Crystals of three elements compared by longitudinal speed of sound, band gap and Poisson's ratio

Listed below are 8 crystals of three elements with their longitudinal speed of sound, band gap and Poisson's ratio, each worked out in Quantum ESPRESSO with PBEsol.

| crystal | structure | longitudinal speed of sound (km/s) | band gap (eV) | Poisson's ratio |
|---|---|---|---|---|
| LiAsF6 | R-3 | 3.375 | 5.0 | 0.125 |
| YHf2B6 | R-3m | 7.650 | 0.0 | 0.132 |
| MgSiO3 | R-3 | 9.840 | 6.0 | 0.243 |
| Li2AlAg | F-43m | 4.891 | 0.0 | 0.268 |
| BaPb3Se4 | Pm-3m | 3.337 | 0.5 | 0.283 |
| Ni3IrSi8 | Pm-3m | 6.592 | 0.0 | 0.332 |
| Zn2HgS3 | P3m1 | 4.325 | 0.6 | 0.340 |
| CdCO3 | R-3c | 5.455 | 2.8 | 0.350 |

The longitudinal speed of sound ranges from 3.337 km/s for BaPb3Se4 up to 9.840 km/s for MgSiO3. Knowing the longitudinal speed of sound of a crystal here tells you little about its Poisson's ratio. The longitudinal speed of sound of LiAsF6, 3.375 km/s, is very close to that of BaPb3Se4, 3.337 km/s. Their Poisson's ratio is not: 0.125 for LiAsF6 and 0.283 for BaPb3Se4.